Crystals of space group P6_3/mmc compared by formation energy and density

For 11 crystals of space group P6_3/mmc, the table gives formation energy and density. Everything in it was computed with rev-vdW-DF2 in VASP.

| crystal | formation energy (eV/atom) | density (g/cm³) |
|---|---|---|
| SnTe | −0.124 | 5.06 |
| TiSe2 | −1.024 | 5.19 |
| CrSe2 | −0.488 | 6.19 |
| Mn2SbP2 | −0.014 | 6.26 |
| MoSe2 | −0.682 | 6.86 |
| FeTe2 | −0.041 | 7.31 |
| WSe2 | −0.551 | 9.18 |
| Pd2Si | −0.494 | 9.39 |
| InAg2 | 0.000 | 9.57 |
| Ta2Al3Ir | −0.562 | 11.46 |
| InAu2 | −0.090 | 14.65 |

InAu2 has the highest density in the table (14.65 g/cm³), and SnTe has the lowest density (5.06 g/cm³). In this set, knowing the formation energy doesn't tell you much about the density. Look at CrSe2 6.19 g/cm³, MoSe2 6.86 g/cm³, WSe2 9.18 g/cm³: one element changes down a group, and the density increases every time.